This table gives surface energy and mean nearest-neighbour distance for 13 films that contain scandium. The values are not measured. They were calculated with PET-OMAD-S, using UPET.

| crystal | crystal structure | film | surface energy (J/m²) | mean nearest-neighbour distance (Å) |
|---|---|---|---|---|
| ScSn3(0001) | P6_3/mmc | 5.6 Å | 0.39 | 3.1206 |
| LuScBiSb(11-20) | R3m | 6.4 Å | 0.98 | 2.8981 |
| ScSb(001) | rock salt | 5.9 Å | 0.62 | 2.8896 |
| ScAg2(100) | I4/mmm | 5.4 Å | 1.61 | 2.8360 |
| ScZrGa2(110) | Pmmm | 4.8 Å | 1.46 | 2.8065 |
| ScNbSi2(010) | Pmc2_1 | 10.4 Å | 1.92 | 2.5147 |
| ScVSiGe(010) | Pmc2_1 | 5.1 Å | 1.84 | 2.4734 |
| YScN2(110) | P4/mmm | 7.0 Å | 1.10 | 2.2513 |
| YSc2N3(110) | I4/mmm | 6.9 Å | 1.14 | 2.2058 |
| ScGaN2(001) | Fd-3m | 8.7 Å | 1.03 | 2.1309 |
| Sc4AlN5(110) | I4/m | 14.7 Å | 2.14 | 2.1080 |
| Sc2AlInN4(010) | C2/m | 4.8 Å | 2.43 | 2.0328 |
| Sc4InN5(100) | C2/m | 4.6 Å | 3.26 | 2.0076 |

The mean nearest-neighbour distance is largest for ScSn3(0001), at 3.1206 Å, and smallest for Sc4InN5(100), at 2.0076 Å. Crystals with a larger mean nearest-neighbour distance mostly have a lower surface energy. This is a tendency, not a strict rule. ScAg2(100) and ScGaN2(001) do not follow this tendency. ScAg2(100) has the larger mean nearest-neighbour distance (2.8360 Å against 2.1309 Å), but its surface energy is higher (1.61 J/m² against 1.03 J/m²).